For 12 crystals of space group Pm-3m, the density and Poisson's ratio were calculated with PBEsol, using VASP, and are listed in the table.

| crystal | density (g/cm³) | Poisson's ratio |
|---|---|---|
| CaMg3O4 | 3.5 | 0.20 |
| Ti3NbC4 | 5.8 | 0.21 |
| Hf3NbC4 | 11.8 | 0.20 |
| Ca3PCl3 | 2.4 | 0.23 |
| LaY3S4 | 5.2 | 0.30 |
| La3LuS4 | 6.4 | 0.30 |
| Na3AgO | 3.3 | 0.24 |
| K4H3Br | 1.8 | 0.24 |
| SnPb3Te4 | 7.9 | 0.25 |
| CsK3Cl4 | 2.4 | 0.29 |
| K8SeS3 | 2.0 | 0.29 |
| K4ICl3 | 2.4 | 0.27 |

Of the crystals listed, 3 contain sulfur. Their mean Poisson's ratio is 0.30, compared with 0.24 for the others. No clear trend links the Poisson's ratio to the density in the data shown.